Using PBE in Quantum ESPRESSO, we calculate the defect formation energy and maximum gap near the Fermi level for each of 13 point defects in crystals that contain silicon. The table shows the values.

| crystal | crystal structure | defect | defect formation energy (eV) | max. gap near the Fermi level (eV) |
|---|---|---|---|---|
| SiO2 | Pna2_1 | O interstitial, cell of 25 atoms | 1.99 | 4.3 |
| SiGeO4 | I-4 | O vacancy, cell of 29 atoms | 3.76 | 4.3 |
| Si5GeN8 | Pm | Ge-on-Si antisite (site 5 of 5), cell of 28 atoms | 2.67 | 3.9 |
| ZrHfSi2O8 | I-4m2 | Si vacancy (site 2 of 2), cell of 35 atoms | 14.77 | 3.7 |
| SiGe3O8 | C2 | Ge interstitial, cell of 25 atoms | 1.91 | 2.6 |
| ScTaSi2O8 | I-4m2 | O vacancy (site 2 of 2), cell of 35 atoms | 5.23 | 1.9 |
| SiSnC2 | P-4m2 | Sn-on-Si antisite, cell of 32 atoms | 1.94 | 1.2 |
| Si2Ge3SnN8 | Pm | Ge vacancy (site 3 of 3), cell of 27 atoms | 8.29 | 1.0 |
| Si3Ge3N8 | R-3m | N vacancy (next to 3 Ge and 1 Si), cell of 27 atoms | 3.30 | 1.0 |
| ZrSi5C6 | R3 | Si-on-C antisite (site 2 of 4), cell of 24 atoms | 3.07 | 0.9 |
| ZnSiN2 | P3m1 | Si interstitial, cell of 37 atoms | 3.51 | 0.6 |
| SiC | P6_3mc | Si-on-C antisite (site 2 of 2), cell of 32 atoms | 5.21 | 0.6 |
| Si | diamond | Si interstitial, cell of 33 atoms | 3.74 | 0.5 |

The O vacancy in SiGeO4 and the Si interstitial in Si have nearly the same defect formation energy (3.76 eV and 3.74 eV), but clearly different values of maximum gap near the Fermi level: 4.3 eV and 0.5 eV. For these crystals, the defect formation energy tells us little about the maximum gap near the Fermi level: the two show no clear relation. For the remaining crystals the mean maximum gap near the Fermi level is 1.2 eV, while for the 5 that contain oxygen it is 3.4 eV.